## Calculated formation energy and net spin moment per atom for crystals of four elements

Table lists 8 crystals of four elements with formation energy and net spin moment per atom, calculated with LDA in GPAW.

```
crystal,formation energy (eV/atom),net moment per atom (μB)
Mn2Co4SnSb (R-3m),-0.039,1.4
Mn2Co4GeSb (R-3m),-0.092,1.3
Mn3Pd3Si2Ge (P-6),-0.297,1.0
La2AlRuSe6 (P4/mmm),-0.926,0.1
NbVTeS3 (P3m1),-0.980,0.0
BaSr2Co3O6 (C2),-1.910,0.7
V2CdCuO7 (C2),-2.030,0.1
HfNbV2O8 (P2/m),-2.995,0.2
```

Crystals with a larger net spin moment per atom mostly have a higher formation energy as well. Exception: HfNbV2O8 has the larger net spin moment per atom (0.2 μB vs 0.0 μB for NbVTeS3), but its formation energy is lower (-2.995 eV/atom vs -0.980 eV/atom). BaSr2Co3O6 against La2AlRuSe6 is a further case. The net spin moment per atom of BaSr2Co3O6 is larger (0.7 μB against 0.1 μB), while its formation energy, at -1.910 eV/atom, is lower than the -0.926 eV/atom found for La2AlRuSe6. The 3 crystals that contain oxygen average -2.312 eV/atom in formation energy. The others average -0.467 eV/atom. Range of formation energy: from -2.995 eV/atom for HfNbV2O8 to -0.039 eV/atom for Mn2Co4SnSb. Not all of these crystals are necessarily makeable. This type of calculation does not decide that, and some exist only on paper.